**Bulk moduli for a set of crystals of two elements**

We ran RPBE calculations in the unnamed code for 6 crystals of two elements and report their bulk moduli in the following table. No calculation was needed for the mean atomic mass, which is given by the formula.

| crystal | mean atomic mass (u) | bulk modulus (GPa) |
|---|---|---|
| AuAl2 (fluorite) | 83.64 | 99 |
| K2O (antifluorite) | 31.40 | 22 |
| Na2O (antifluorite) | 20.66 | 40 |
| CaC6 (R-3m) | 16.02 | 85 |
| MgB2 (AlB2 type) | 15.31 | 137 |
| Li2O (antifluorite) | 9.96 | 73 |

Of all entries, MgB2 has the highest bulk modulus (137 GPa), while K2O has the lowest (22 GPa). In this table, the bulk modulus and the mean atomic mass show no clear relation. Splitting the table helps here: 3 crystals contain oxygen, with a mean bulk modulus of 45 GPa, while the other crystals average 107 GPa.